## Calculated ionisation energy, electron affinity and minimum direct gap across films with (001) faces

In what follows, 13 films with (001) faces are compared by their ionisation energy, electron affinity and minimum direct gap, all calculated with TPSS in VASP. The crystal structures had been relaxed with PBEsol before these calculations.

```
crystal,crystal structure,film,ionisation energy (eV),electron affinity (eV),minimum direct gap (eV)
HfTiO4(001),–,"7 Å, O at the surface",7.2,4.0,3.5
TiGeO4(001),P2_1/c,4.9 Å,7.1,4.5,2.7
TaInO4(001),P2/c,5.2 Å,6.9,3.9,3.0
TiO2(001),Pnma,9.0 Å,6.6,3.8,2.9
BaSnPbO4(001),–,"13 Å, Pb at the surface",5.1,2.7,2.9
BiS2(001),C2/m,13.2 Å,4.9,3.7,1.5
Si(001),C2/m,"20.4 Å, H-capped",4.7,4.0,0.9
PbTe(001),rock salt,9.7 Å,4.5,3.6,0.9
PbS(001),rock salt,8.9 Å,4.3,3.4,1.0
BaSe(001),rock salt,9.9 Å,4.2,2.2,2.0
Sr2TiO4(001),I4/mmm,18.8 Å,4.0,1.9,2.3
Ba2SnO4(001),–,"13 Å, Ba at the surface",3.7,1.1,2.7
LuN(001),rock salt,7.0 Å,3.2,2.8,0.3
```

Where the ionisation energy is higher, the electron affinity is usually larger too. One exception is BaSnPbO4(001): its ionisation energy is higher than that of PbTe(001) (5.1 eV against 4.5 eV), yet its electron affinity, 2.7 eV, is smaller than that of PbTe(001), 3.6 eV.

A further exception is found for TiO2(001) and Si(001). TiO2(001) has the higher ionisation energy (6.6 eV against 4.7 eV), yet its electron affinity of 3.8 eV is smaller than the 4.0 eV of Si(001). The 3 crystals that contain barium have a mean electron affinity of 2.0 eV, the others one of 3.6 eV.